We calculate the maximum gap near the Fermi level, defect formation energy and maximum atomic spin moment of 8 vanadium vacancies with r2SCAN in VASP 6.6.1, and the table below gives the results.

| crystal | crystal structure | defect | max. gap near the Fermi level (eV) | defect formation energy (eV) | max. spin moment of an atom (μB) |
|---|---|---|---|---|---|
| VCu3Se4 | P-43m | V vacancy, cell of 31 atoms | 0.579 | 5.158 | 0.13 |
| BiVO4 | I4_1/a | V vacancy, cell of 23 atoms | 0.489 | 14.981 | 0.17 |
| YVO4 | I4_1/amd | V vacancy, cell of 35 atoms | 1.175 | 13.354 | 0.39 |
| MgV2O6 | C2/m | V vacancy, cell of 26 atoms | 2.137 | 11.763 | 0.83 |
| LuVO4 | I4_1/amd | V vacancy, cell of 35 atoms | 1.468 | 17.174 | 0.96 |
| RbVBr3 | P6_3/mmc | V vacancy, cell of 29 atoms | 1.124 | 1.360 | 2.49 |
| CsVBr3 | P6_3/mmc | V vacancy, cell of 29 atoms | 1.222 | 1.518 | 2.51 |
| Mg2VO3 | Immm | V vacancy, cell of 47 atoms | 2.241 | 0.907 | 2.52 |

- Of all entries, the V vacancy in Mg2VO3 shows the largest maximum atomic spin moment (2.52 μB) and the V vacancy in VCu3Se4 the smallest maximum atomic spin moment (0.13 μB).
- We see maximum gap near the Fermi level and maximum atomic spin moment move together in most rows: a crystal with a larger maximum gap near the Fermi level usually has a larger maximum atomic spin moment.
- The V vacancy in MgV2O6 and the V vacancy in RbVBr3 go against this tendency. The maximum gap near the Fermi level of the V vacancy in MgV2O6 is larger (2.137 eV against 1.124 eV), yet its maximum atomic spin moment is smaller (0.83 μB against 2.49 μB).

Defect energies refer to neutral defects, with atoms exchanged with the pure elements.